The table below collects the surface energy, density of states near the Fermi level and mean nearest-neighbour distance of 13 films that contain copper, all of them calculated with PBE in VASP.

\begin{tabular}{lrrrrr}
\hline
crystal & crystal structure & film & surface energy (J/m²) & DOS within 0.2 eV of the Fermi level (states/eV per atom) & mean nearest-neighbour distance (Å) \\
\hline
Al2CuRu(110) & Cmme & 4.3 Å & 1.581 & 0.52 & 2.50 \\
CuAs2(100) & Pnnm & 7.1 Å & 0.532 & 0.35 & 2.40 \\
La2CdCu2(100) & Cmmm & 8.7 Å & 0.951 & 1.04 & 2.79 \\
AlCoCu(100) & I4mm & 5.7 Å & 2.025 & 1.03 & 2.44 \\
Zr2CuOs(110) & P4/mmm & 4.6 Å & 1.544 & 0.92 & 2.65 \\
LuInCu2(110) & Heusler & 4.6 Å & 1.168 & 0.58 & 2.77 \\
AlNiCu2(11-20) & P3m1 & 8.0 Å & 1.434 & 0.57 & 2.43 \\
AlCu(001) & C2/m & 4.3 Å & 1.131 & 0.41 & 2.44 \\
Cu2Pt(11-20) & CdI2 type & 6.7 Å & 1.729 & 0.62 & 2.52 \\
CoNi2Cu(110) & P4mm & 5.3 Å & 2.116 & 1.46 & 2.45 \\
NiCu5(001) & P2/m & 18.7 Å & 1.326 & 0.48 & 2.53 \\
CuAu4(001) & C2/m & 11.7 Å & 0.725 & 0.31 & 2.70 \\
Cu3Sn(0001) & P6\_3/mmc & 8.6 Å & 0.873 & 0.28 & 2.64 \\
\hline
\end{tabular}

Of the crystals listed, La2CdCu2(100) has the largest mean nearest-neighbour distance, 2.79 Å, and CuAs2(100) the smallest, at 2.40 Å. No clear connection between the mean nearest-neighbour distance and the surface energy can be made out in this table. Zr2CuOs(110), with a mean nearest-neighbour distance of 2.65 Å, and Cu3Sn(0001), with 2.64 Å, are hardly to be told apart by this measure, but their surface energies, 1.544 J/m² and 0.873 J/m², are clearly different.